## Calculated electron affinity, ionisation energy and minimum direct gap of films with (110) faces

The electron affinity, ionisation energy and minimum direct gap of 14 films with (110) faces are given below. These values come from calculations with r2SCAN in VASP 6.6.1. All crystal structures had been optimized with PBEsol before the calculations.

```
crystal         crystal structure                     film  electron affinity (eV)  ionisation energy (eV)  minimum direct gap (eV)
CaHF(110)            half-Heusler                   11.5 Å                   0.532                   5.092                    4.889
CsKS(110)            half-Heusler                   10.9 Å                   1.021                   3.244                    2.311
Si(110)                      C2/m         13.9 Å, H-capped                   3.594                   4.842                    1.617
PbS(110)                rock salt                   12.5 Å                   3.315                   4.636                    1.321
MgGeAs2(110)                I-42d                    4.2 Å                   4.287                   5.614                    1.392
SnC(110)              zinc blende          3.6 Å, H-capped                   1.813                   5.133                    3.718
NbGaO4(110)                  C2/m                    3.6 Å                   3.871                   7.840                    4.057
GeSe2(110)                  I-42d                    6.1 Å                   4.301                   5.911                    1.657
La2YCu3O6(110)               C2/m                    3.6 Å                   1.985                   4.125                    2.236
SrO(110)                rock salt                    3.6 Å                   1.007                   3.272                    2.265
ScAlN2(110)                P4/mmm                    8.6 Å                   1.914                   3.733                    1.819
AgGaS2(110)                 I-42d                    8.0 Å                   4.010                   6.160                    2.205
NaAgCl2(110)               P4/mmm                   11.0 Å                   3.192                   5.237                    3.182
PtSnTe4(110)                    –  11 Å, Pt at the surface                   4.804                   4.960                    0.208
```

A tendency appears when we sort by the electron affinity. As the electron affinity becomes larger, the minimum direct gap mostly becomes smaller. NbGaO4(110) and ScAlN2(110) run against this tendency. Although NbGaO4(110) has the larger electron affinity (3.871 eV, compared with 1.914 eV for ScAlN2(110)), its minimum direct gap of 4.057 eV is larger than the 1.819 eV of ScAlN2(110). Next, compare GeSe2(110) with PbS(110). This comparison also goes against the tendency. The electron affinity is 4.301 eV for GeSe2(110) and 3.315 eV for PbS(110), so the electron affinity of GeSe2(110) is larger. The minimum direct gap is 1.657 eV for GeSe2(110) and 1.321 eV for PbS(110). Thus the minimum direct gap of GeSe2(110) is larger than that of PbS(110). For CaHF(110) the minimum direct gap is 4.889 eV, the largest value in the table. For PtSnTe4(110) it is 0.208 eV, the smallest value.